**Calculated minimum direct gap, volume per atom and formation energy for crystals that contain aluminium**

The minimum direct gap, volume per atom and formation energy given below were computed for 14 crystals that contain aluminium at the rVV10 level, with the unnamed plane-wave code used for all runs.

```
crystal        structure  minimum direct gap (eV)  volume per atom (Å³)  formation energy (eV/atom)
AlB2As3             Amm2                      0.8                 21.51                       0.384
AlGa2BP4            Pmm2                      1.4                 22.62                       0.129
AlB2P3              Amm2                      1.0                 19.11                       0.049
AlB5P2N4            P3m1                      0.5                 12.49                      −0.112
Al2Bi2Te3S3           Pm                      0.6                 27.70                      −0.451
AlB2PN2             Amm2                      1.1                 13.33                      −0.514
AlGaBN3             Amm2                      2.0                 12.32                      −0.604
AlN              WC type                      1.6                  9.11                      −0.638
Al4B4PN7              Pm                      1.0                 11.47                      −0.813
AlBN2                 Cm                      1.3                  8.54                      −0.842
AlB5N6             P-62m                      3.7                  9.85                      −1.130
RbKAl2Br8           Cmmm                      2.0                 32.60                      −1.471
AlN          zinc blende                      4.0                 10.73                      −1.508
RbKAl2F8            Cmmm                      6.9                 13.58                      −3.514
```

Where a crystal has a higher formation energy than another, its minimum direct gap is in most cases smaller. A counterexample is given by AlGa2BP4 and Al4B4PN7. Although AlGa2BP4 has the higher formation energy (0.129 eV/atom against −0.813 eV/atom), a larger minimum direct gap is obtained for it (1.4 eV against 1.0 eV). The same is seen when AlGaBN3 is compared with AlBN2. Although the formation energy of AlGaBN3 is higher (−0.604 eV/atom vs. −0.842 eV/atom), the minimum direct gap of AlGaBN3 is larger, at 2.0 eV compared with 1.3 eV for AlBN2.